Lattice parameter b and volume per atom across crystals of space group P-1 that contain sulfur

Here we have 13 crystals of space group P-1 that contain sulfur. For each one, the lattice parameter b and volume per atom were calculated with PET-OMat-S+D3(BJ) in UPET.

```
crystal         b (Å)  volume per atom (Å³)
H2C9S2I2N2       8.17                15.490
H15C14SO         8.00                 9.202
As2H2C9S2Cl2     8.54                15.560
As2Se3S11        9.60                22.424
ZrHf2PtS8        6.70                20.716
Bi6Te3Se4S2      7.30                29.356
Ba4ZrHf3S12      7.05                24.313
Sb2As2Te3SeS2    8.08                26.406
MnS2             6.18                15.608
Bi4Sb2Te3Se4S2   7.24                28.789
H2C9S2Br2N2      8.08                14.184
ZrHfS4           7.25                21.663
ReSeS            6.57                19.163
```

As2Se3S11 has the largest lattice parameter b here, 9.60 Å. MnS2 has the smallest, 6.18 Å. Sorting by lattice parameter b does not sort the volume per atom. The two look unrelated in this set of crystals.

Whether all of these crystals can be made is a separate question. Calculations like these do not answer it. Some of the crystals exist only on paper.